The table below lists effective hole mass, band gap and elastic constant C12 for 9 crystals that contain tungsten, all calculated with r2SCAN+rVV10 in the unnamed code.

\begin{tabular}{lrrr}
\hline
crystal & hole mass (mₑ) & band gap (eV) & C12 (GPa) \\
\hline
WMo3S8 (P-6m2) & 0.769 & 1.005 & 60.59 \\
WMoO4 (P-6m2) & 0.502 & 0.508 & 191.62 \\
WMoSe2S2 (P-6m2) & 0.771 & 0.910 & 52.00 \\
W3MoS8 (P-6m2) & 0.705 & 0.951 & 59.79 \\
W3MoSe8 (P-6m2) & 0.893 & 1.045 & 43.35 \\
W3MoO8 (P-6m2) & 0.497 & 0.408 & 192.63 \\
WPbSe4 (I4\_1/a) & 0.734 & 0.601 & 35.97 \\
WS2 (P6\_3/mmc) & 0.656 & 1.128 & 59.40 \\
WMoS4 (P-6m2) & 0.707 & 0.991 & 60.21 \\
\hline
\end{tabular}

As a rule, crystals with a larger effective hole mass here have a lower elastic constant C12, though not every pair follows it. Look at WMo3S8 and WS2 to see that the rule is not strict: WMo3S8 has a larger effective hole mass (0.769 mₑ against 0.656 mₑ), but a higher elastic constant C12 (60.59 GPa against 59.40 GPa). A further counterexample: WMoSe2S2 has a larger effective hole mass than WPbSe4, 0.771 mₑ compared with 0.734 mₑ, and still its elastic constant C12 (52.00 GPa) is higher than that of WPbSe4 (35.97 GPa). Look at W3MoO8 192.63 GPa, W3MoS8 59.79 GPa, W3MoSe8 43.35 GPa: a single element moves down its group, and the elastic constant C12 goes down every time.